**Calculated values of c-axis lattice thermal conductivity at 300 K and lattice parameter a for crystals of space group R3m that contain selenium**

The c-axis lattice thermal conductivity at 300 K and lattice parameter a shown in the table for 6 crystals of space group R3m that contain selenium are not measured but computed, using PET-OMAD-S as implemented in UPET 0.3.1.

| crystal | c-axis lattice thermal conductivity at 300 K (W/(m K)) | a (Å) |
|---|---|---|
| Cd5Te2Se3 | 3.29 | 4.415 |
| Cd5Se4S | 6.13 | 4.263 |
| Zn5Te2Se3 | 7.92 | 4.112 |
| Zn5Se4S | 11.97 | 3.945 |
| GeSe | 3.64 | 3.895 |
| ZnBeSe2 | 18.81 | 3.806 |

On the whole, the lattice parameter a and the c-axis lattice thermal conductivity at 300 K move in opposite directions: where the lattice parameter a is larger, the c-axis lattice thermal conductivity at 300 K is mostly lower, with some exceptions. Compare Zn5Te2Se3 with GeSe: Zn5Te2Se3 has the larger lattice parameter a, 4.112 Å against 3.895 Å, while its c-axis lattice thermal conductivity at 300 K of 7.92 W/(m K) is higher than the 3.64 W/(m K) of GeSe. The two ends of the table in c-axis lattice thermal conductivity at 300 K are ZnBeSe2, with 18.81 W/(m K), and Cd5Te2Se3, with 3.29 W/(m K), the former having the highest c-axis lattice thermal conductivity at 300 K and the latter the lowest c-axis lattice thermal conductivity at 300 K.